Using GPAW with PBEsol, we computed the formation energy and degree of spin polarisation near the Fermi level of 17 crystals that contain palladium. The table summarizes the results.

```
crystal      structure  formation energy (eV/atom)  degree of spin polarisation (%)
FeCoNi3Pd3       P-4m2                      0.0145                            74.27
Ni3Pd             C2/m                      0.0369                            78.94
MnPd5             Cmmm                     -0.1266                            15.08
Fe5Co3Pd2       P4/mmm                     -0.0130                            64.22
PdRuGe          P4/nmm                     -0.1217                             0.65
Co3Pd             C2/m                      0.0688                            70.96
FeNi3Pd2          P4mm                      0.0225                            70.63
Fe2CoNi2Pd3       Amm2                     -0.0268                            56.78
CrPdSb2          P-3m1                     -0.1318                             9.78
Fe6CoPd           Amm2                      0.0522                            49.63
FeCo2Pd           C2/m                      0.1572                            73.92
NiPd2Pt2Ge        Pmmm                     -0.1020                            38.82
Fe2Ni4PdPt        Amm2                     -0.0860                            60.26
MnFePd3Pt3        P2/m                     -0.1951                             1.22
FeCo2Pd2          C2/m                      0.0495                            70.37
NiPd            P4/nmm                      0.0227                            65.43
FePdB             Ima2                     -0.1001                            42.32
```

In this set, the degree of spin polarisation near the Fermi level is highest for Ni3Pd (78.94 %) and lowest for PdRuGe (0.65 %). Looking across the table, formation energy and degree of spin polarisation near the Fermi level mostly move together, a higher formation energy usually meaning a higher degree of spin polarisation near the Fermi level.

Compare Fe6CoPd and FeCoNi3Pd3: Fe6CoPd has the higher formation energy, 0.0522 eV/atom against 0.0145 eV/atom, yet its degree of spin polarisation near the Fermi level of 49.63 % is lower than the 74.27 % found for FeCoNi3Pd3. For the 7 crystals that contain cobalt, the mean degree of spin polarisation near the Fermi level is 65.74 %, compared with 38.31 % for all other entries.